### Crystals of space group I4/mmm: density and volume per atom

The 13 crystals of space group I4/mmm in the table come with their density and volume per atom. These are MACE-MPA-0 results from MACE. The mean atomic mass is not a calculated result. It follows from the formula.

| crystal | density (g/cm³) | volume per atom (Å³) | mean atomic mass (u) |
|---|---|---|---|
| InS | 4.2 | 29.31 | 73.44 |
| SrO2 | 4.5 | 14.76 | 39.87 |
| Sc2GaN3 | 5.0 | 11.07 | 33.61 |
| Cs2HgF4 | 5.5 | 23.52 | 77.49 |
| InCd2PO2 | 6.3 | 17.77 | 67.10 |
| Sr2HgN2 | 6.4 | 20.95 | 80.77 |
| V7Co | 6.7 | 12.96 | 51.94 |
| Mn3GaCo4 | 8.2 | 11.97 | 58.78 |
| MnFe3Ni4 | 8.3 | 11.45 | 57.16 |
| MoAs2 | 8.5 | 16.05 | 81.93 |
| CaReBiSb | 9.2 | 25.01 | 139.26 |
| NiAuSn | 11.6 | 17.80 | 124.79 |
| TaW2 | 18.2 | 16.70 | 182.88 |

On the whole, the mean atomic mass is higher in crystals whose volume per atom is larger. InS and TaW2 go against this tendency. InS has the larger volume per atom (29.31 Å³ against 16.70 Å³), but its mean atomic mass is lower (73.44 u against 182.88 u).